## Calculated density, volume per atom and formation energy for crystals that contain hafnium

Calculated density, volume per atom and formation energy for 12 crystals that contain hafnium. Method r2SCAN, program unnamed. Note on mean atomic mass: derived from the formula only.

| crystal | structure | mean atomic mass (u) | density (g/cm³) | volume per atom (Å³) | formation energy (eV/atom) |
|---|---|---|---|---|---|
| Hf3C3N8 | Imm2 | 49 | 7.933 | 10.22 | -0.194 |
| Hf2Ti3NbN6 | Cm | 56 | 8.948 | 10.48 | -1.787 |
| ZrHfNbN3 | Imm2 | 67 | 9.752 | 11.48 | -1.671 |
| HfVSn2O8 | Immm | 50 | 7.056 | 11.67 | -2.487 |
| ZrHf3N4 | P4/mmm | 85 | 12.108 | 11.70 | -1.896 |
| Hf3Al4C6 | R-3m | 55 | 7.677 | 11.90 | -0.669 |
| Ba3Hf2TaO9 | P4/mmm | 73 | 8.479 | 14.28 | -3.470 |
| Sc3HfCu8 | R3m | 68 | 7.725 | 14.72 | -0.185 |
| HfPt3 | P6_3/mmc | 191 | 19.706 | 16.09 | -1.151 |
| HfTiSbP | P3m1 | 95 | 8.157 | 19.29 | -1.058 |
| Hf2Ge2PI | P4mm | 110 | 8.823 | 20.71 | -0.603 |
| Zr4HfSe10 | R-3m | 89 | 6.585 | 22.41 | -1.218 |

In this set, volume per atom does not follow formation energy in any clear way. Of all entries, Sc3HfCu8 has the highest formation energy and Ba3Hf2TaO9 the lowest (-0.185 eV/atom and -3.470 eV/atom).